### Computed minimum direct gap and density of crystals that contain selenium

For 8 crystals that contain selenium we calculated the minimum direct gap and density with r2SCAN+rVV10 in the unnamed code, and the table collects the results.

```
crystal      structure  minimum direct gap (eV)  density (g/cm³)
CsNaSe          P4/nmm                     2.02            3.509
Pb2TeSe            R3m                     1.37            6.407
HfPtSe2S2         P2/m                     1.00            7.361
ZrHfSe4           C2/m                     0.67            6.375
Sc2GeTe3Se        Imm2                     0.63            5.399
Bi4Te4SeS         P2/m                     0.55            7.459
Ga3Tl3TeSe5         Cm                     0.51            6.518
Sb4Te4SeS         P2/m                     0.22            6.042
```

Sorting by minimum direct gap tells you little about the density. The two don't follow each other in any obvious way in this set. A quick split helps here: the 3 crystals that contain sulfur come to 6.954 g/cm³ in mean density, the others to 5.642 g/cm³. The density is highest for Bi4Te4SeS (7.459 g/cm³) and lowest for CsNaSe (3.509 g/cm³).